Computed Young's modulus and degree of spin polarisation near the Fermi level of crystals that contain titanium

The values in this table are Young's modulus and degree of spin polarisation near the Fermi level for 6 crystals that contain titanium, calculated in GPAW at the PBEsol level.

| crystal | Young's modulus (GPa) | degree of spin polarisation (%) |
|---|---|---|
| Ti3VN4 (Pm-3m) | 503.21 | 18 |
| TiZn2 (cubic Laves) | 183.50 | 24 |
| HfTiBr6 (Fm-3m) | 53.15 | 82 |
| TiCo3 (Cu3Au type) | 318.15 | 45 |
| HfTiCl6 (Fm-3m) | 64.14 | 77 |
| TiCr3N4 (Pm-3m) | 400.26 | 52 |

If you compare degrees of spin polarisation near the Fermi level and Young's moduli, the crystals with the higher degrees of spin polarisation near the Fermi level mostly have the lower Young's moduli. The trend does not hold everywhere. TiCr3N4 has a higher degree of spin polarisation near the Fermi level than TiZn2 (52 % vs. 24 %), and still its Young's modulus (400.26 GPa) is higher than that of TiZn2 (183.50 GPa). The highest Young's modulus in the table belongs to Ti3VN4 (503.21 GPa), and the lowest to HfTiBr6 (53.15 GPa).